# Crystals that contain palladium and their bulk modulus, minimum optical phonon frequency, volume per atom and density of states near the Fermi level

Below are 8 crystals that contain palladium. The columns give their bulk modulus, minimum optical phonon frequency, volume per atom and density of states near the Fermi level. These values come from PBEsol calculations in the unnamed plane-wave code.

```
crystal            bulk modulus (GPa)  min. optical phonon at Γ (cm⁻¹)  volume per atom (Å³)  DOS within 0.2 eV of the Fermi level (states/eV per atom)
NiPd2Si6 (I4/mmm)              145.64                             70.2                  14.9                                                      0.324
TaPd3 (I4/mmm)                 239.90                            127.8                  14.9                                                      0.355
ScPd7As2 (I4/mmm)              164.55                             74.0                  15.9                                                      0.395
ScPdSi (P-62m)                 145.16                             89.7                  16.0                                                      0.554
AgPd2Sn (Heusler)              155.74                            121.1                  16.3                                                      0.381
CaPd5Se (P4/mmm)               130.40                             87.7                  16.6                                                      0.367
AgPdSn (I4/mmm)                120.45                             68.1                  18.2                                                      0.336
AuPdSn8 (C222)                  65.33                             37.9                  24.2                                                      0.386
```

Crystals with a larger volume per atom mostly have a lower bulk modulus. This is a tendency, not a strict rule. ScPd7As2 and NiPd2Si6 go against this tendency. ScPd7As2 has the larger volume per atom, 15.9 Å³ against 14.9 Å³. Yet its bulk modulus is higher, 164.55 GPa against 145.64 GPa.